### Crystals of space group Pmm2 that contain oxygen: minimum optical phonon frequency, refractive index and maximum zone-centre phonon frequency without LO shift

The minimum optical phonon frequency, refractive index and maximum zone-centre phonon frequency without LO shift given here for 11 crystals of space group Pmm2 that contain oxygen are results of PBEsol calculations carried out with VASP.

| crystal | min. optical phonon at Γ (cm⁻¹) | long-wavelength refractive index | max. phonon at Γ, no LO shift (cm⁻¹) |
|---|---|---|---|
| Ca2TaBiO6 | -138.49 | 2.09 | 798 |
| Sr2ScNbO6 | -109.97 | 2.23 | 783 |
| ScTaPb2O6 | -80.58 | 2.54 | 745 |
| Sr2TaBiO6 | -78.10 | 2.14 | 776 |
| BaTi2PbO6 | -40.83 | 2.60 | 761 |
| TiSnPb2O6 | -35.04 | 2.55 | 719 |
| BaHf2SnO6 | 31.43 | 2.30 | 730 |
| HfTi2GeO8 | 38.05 | 2.32 | 751 |
| ZrHfTeO3 | 42.21 | 3.22 | 614 |
| SrTi2PbO6 | 59.40 | 2.59 | 717 |
| CaTi2PbO6 | 80.91 | 2.41 | 744 |

The highest refractive index in the table is found for ZrHfTeO3 (3.22), the lowest for Ca2TaBiO6 (2.09). A tendency is seen for the refractive index to be lower in crystals whose maximum zone-centre phonon frequency without LO shift is higher. BaTi2PbO6 does not follow this tendency. Compared with BaHf2SnO6, it has the higher maximum zone-centre phonon frequency without LO shift (761 cm⁻¹ against 730 cm⁻¹), but the higher refractive index (2.60 against 2.30). The mean refractive index is 2.26 for the 3 crystals that contain tantalum and 2.53 for all others in the table. Imaginary phonon frequencies are listed as negative values. Where one occurs, the structure is not stable in the form given.